The substitution energy and maximum gap near the Fermi level of 6 point defects in crystals that contain titanium were calculated with r2SCAN in GPAW 26.7.0 and are gathered in the table that follows.

| crystal | crystal structure | defect | substitution energy (eV) | max. gap near the Fermi level (eV) |
|---|---|---|---|---|
| TiRuTe | half-Heusler | Se-doped, cell of 24 atoms | 0.243 | 1.0 |
| TiSiC2 | P3m1 | Al-doped, cell of 36 atoms | 1.020 | 1.2 |
| TiGeO4 | P-42_1m | Sc-doped, cell of 24 atoms | 1.382 | 2.2 |
| TiSi4C5 | Cm | Al-doped, cell of 30 atoms | 1.573 | 1.6 |
| SrCaTi2O6 | I-42m | Pb-doped, cell of 40 atoms | 4.734 | 2.5 |
| SrTiO3 | cubic perovskite | Pt-doped, cell of 40 atoms | 8.529 | 2.2 |

On the whole, the maximum gap near the Fermi level follows the substitution energy. Where the substitution energy is higher, the maximum gap near the Fermi level is usually larger too. Not every pair follows it, however. For Al-doped TiSi4C5 the substitution energy is 1.573 eV and for Sc-doped TiGeO4 it is 1.382 eV, so Al-doped TiSi4C5 has the higher substitution energy, but its maximum gap near the Fermi level of 1.6 eV is smaller than the 2.2 eV found for Sc-doped TiGeO4. Separating out the 3 crystals that contain oxygen gives a mean maximum gap near the Fermi level of 2.3 eV for that group and 1.3 eV for the remainder.

These are neutral defects, and each energy refers to exchanging atoms with the pure elements.